### A comparison of transverse speed of sound, band gap and mean nearest-neighbour distance among crystals that contain scandium

The transverse speed of sound, band gap and mean nearest-neighbour distance shown below for 6 crystals that contain scandium were calculated with r2SCAN, with every run done in the unnamed code.

```
crystal    structure  transverse speed of sound (km/s)  band gap (eV)  mean nearest-neighbour distance (Å)
ScWO4           Cmmm                             3.659          0.000                                1.971
Sc2AlN3       I4/mmm                             6.376          0.666                                2.086
Sc4AlInN6       Cmmm                             5.494          0.815                                2.166
Sc2InN3       I4/mmm                             4.872          0.927                                2.230
ScIn3C3     P6_3/mmc                             3.378          0.616                                2.277
LiScRhSb       F-43m                             2.943          1.000                                2.774
```

Crystals with a higher transverse speed of sound tend to have a smaller mean nearest-neighbour distance, though not without exceptions. The rule does not hold for every pair. Although Sc4AlInN6 has the higher transverse speed of sound (5.494 km/s, compared with 3.659 km/s for ScWO4), its mean nearest-neighbour distance of 2.166 Å is larger than the 1.971 Å of ScWO4. Mean transverse speed of sound: 5.581 km/s for the 3 crystals that contain nitrogen, 3.327 km/s for all others. Sc2AlN3 has the highest transverse speed of sound in the set, at 6.376 km/s, while the lowest transverse speed of sound belongs to LiScRhSb, at 2.943 km/s.